For 10 films that contain scandium, the surface energy, ionisation energy and minimum direct gap were calculated with PBEsol, using Quantum ESPRESSO. The results are collected in the table that follows.

```
crystal            crystal structure    film  surface energy (J/m²)  ionisation energy (eV)  minimum direct gap (eV)
Y2Sc3N5(010)                    Immm   4.6 Å                  1.117                   3.108                      0.5
Sc4AlN5(110)                    I4/m  14.7 Å                  2.165                   3.523                      0.6
Sc2GeTe3Se(100)                 Imm2  11.4 Å                  0.251                   4.742                      0.8
YSc3InN5(010)                   Imm2   6.9 Å                  1.144                   3.784                      0.8
Sc3InN4(110)                  P4/mmm  11.3 Å                  1.175                   3.979                      0.8
YSc4N5(100)                     I4/m   3.6 Å                  1.693                   3.524                      1.0
Sc2Al3InN6(10-10)               P31m   4.9 Å                  1.708                   4.363                      1.6
LiScTe2(11-20)                   R3m   4.6 Å                  0.111                   5.638                      1.7
ScZnAlO4(11-20)                  R3m   4.8 Å                  1.388                   5.785                      2.9
LaScO3(100)                     Pnma   5.8 Å                  1.128                   5.385                      3.5
```

- There is a general tendency for the minimum direct gap to be larger where the ionisation energy is higher.
- One departure from the rule concerns Sc2GeTe3Se(100) and YSc4N5(100). Although Sc2GeTe3Se(100) has the higher ionisation energy (4.742 eV, compared with 3.524 eV), its minimum direct gap of 0.8 eV is smaller than the 1.0 eV of YSc4N5(100).
- Among these crystals, LaScO3(100) has the largest minimum direct gap, at 3.5 eV, and Y2Sc3N5(010) the smallest, at 0.5 eV.